Using VASP, the band gap, electron affinity and ionisation energy of 10 films with (11-20) faces were calculated with BLYP. The results are tabulated below. The geometries used here were obtained from an earlier relaxation with PBEsol.

```
crystal            crystal structure    film  band gap (eV)  electron affinity (eV)  ionisation energy (eV)
GaInTe2(11-20)                  R-3m   4.2 Å          0.493                    4.45                    4.95
AlInCdO4(11-20)                  R3m   8.3 Å          1.324                    4.42                    5.75
SnGeSiC(11-20)                   R3m   7.5 Å          0.186                    4.05                    4.23
ZnSnSbAs(11-20)                  R3m   4.3 Å          0.604                    3.97                    4.58
AlAuTe2(11-20)                  P3m1   8.8 Å          1.137                    3.83                    4.96
Al2GaIn2P5(11-20)                R3m   8.0 Å          1.448                    3.78                    5.23
GeTe(11-20)                      R3m   8.3 Å          0.613                    3.73                    4.34
GeS(11-20)                       R3m  22.6 Å          0.631                    3.71                    4.35
In2AsP(11-20)                   P3m1   4.2 Å          1.814                    3.33                    5.14
YAlN2(11-20)                    R-3m   9.6 Å          1.516                    1.56                    3.07
```

The band gap is largest for In2AsP(11-20) and smallest for SnGeSiC(11-20), with values of 1.814 eV and 0.186 eV respectively. Where the band gap is larger, the electron affinity is usually smaller. An exception is seen for AlInCdO4(11-20) and GeTe(11-20): AlInCdO4(11-20) has the larger band gap of the two (1.324 eV against 0.613 eV), yet its electron affinity is larger (4.42 eV against 3.73 eV).